Point defects in crystals that contain aluminium, calculated maximum gap near the Fermi level, distance to the site's neighbours and change in volume per atom

Listed are 8 point defects in crystals that contain aluminium with their maximum gap near the Fermi level, distance to the site's neighbours and change in volume per atom, as calculated with PBEsol in GPAW 26.7.0.

```
crystal,crystal structure,defect,max. gap near the Fermi level (eV),mean distance to neighbours (Å),change in volume (%)
Al2GaIn2Sb5,Imm2,10% Sn,0.4,2.6434,0.0
Al3SbAs2,Imm2,"Sn-doped, cell of 30 atoms",0.4,2.6319,0.0
AlGa2As3,Imm2,"Hg-doped, cell of 30 atoms",0.7,2.5940,1.2
Al5InAs6,Cm,"Si-doped, cell of 24 atoms",0.7,2.4261,-0.1
GaAl3As4,P-43m,"In-doped, cell of 32 atoms",1.2,2.6052,1.2
Al2AsP,Cm,"11.1% Te, −3.6% biaxial strain in the (11-20) plane",0.5,2.6280,1.0
Al2O3,C2/m,8.33% F,3.0,1.9517,2.6
AlInAsP,Pmm2,12.5% Pb,0.5,2.7172,1.4
```

AlInAsP with 12.5% Pb has the largest distance to the site's neighbours in the table, 2.7172 Å. The smallest distance to the site's neighbours, 1.9517 Å, belongs to Al2O3 with 8.33% F. In most cases, the distance to the site's neighbours decreases as the maximum gap near the Fermi level increases. One exception is AlInAsP with 12.5% Pb compared with Sn-doped Al3SbAs2: its maximum gap near the Fermi level is larger (0.5 eV against 0.4 eV), but its distance to the site's neighbours is larger (2.7172 Å against 2.6319 Å).